For 6 sheets that contain fluorine, band gap and electron affinity were calculated with LDA in SIESTA and are given in the table.

```
crystal                 form  band gap (eV)  electron affinity (eV)
InF             single layer          1.670                   3.114
PbF4                2 layers          1.920                   8.832
PbBrF           single layer          2.849                   4.316
PbClF           single layer          3.277                   3.981
TlF             single layer          3.459                   2.438
CdF2     parallel, F over Cd          3.465                   5.365
```

The electron affinity ranged from 2.438 eV for TlF to 8.832 eV for PbF4. The data gave no sign of a clear link between band gap and electron affinity. The band gap was almost equal for TlF and CdF2, at 3.459 eV and 3.465 eV, while the electron affinity differed clearly, at 2.438 eV and 5.365 eV. Crystals that contain lead, 3 in all, averaged 5.710 eV in electron affinity, against 3.639 eV for the remaining ones.